The table lists the Debye temperature, mean nearest-neighbour distance and bulk modulus of 11 crystals of space group P2_1/c, calculated with SevenNet-0 in SevenNet.

```
crystal     elastic Debye temperature (K)  mean nearest-neighbour distance (Å)  bulk modulus (GPa)
ScTaO4                              465.2                                 1.97              165.55
TaRuO4                              450.1                                 2.01              242.53
TaNbO4                              429.1                                 2.03              212.90
HfNbO4                              416.1                                 2.08              203.68
HfTaO4                              360.9                                 2.06              200.60
Na2CuGe2O6                          298.1                                 1.87               36.15
BiSbO4                              282.7                                 2.01               80.43
Rh2SiGe                             266.7                                 2.45              132.14
LuScAl2Se6                          240.4                                 2.54               56.23
Ag2Te                               137.8                                 2.92               49.24
CaMgTe4                             117.7                                 2.87               34.08
```

Crystals with a higher Debye temperature mostly have a higher bulk modulus. An exception: ScTaO4 has a higher Debye temperature than TaNbO4 (465.2 K against 429.1 K), and still its bulk modulus of 165.55 GPa is lower than that of TaNbO4, 212.90 GPa.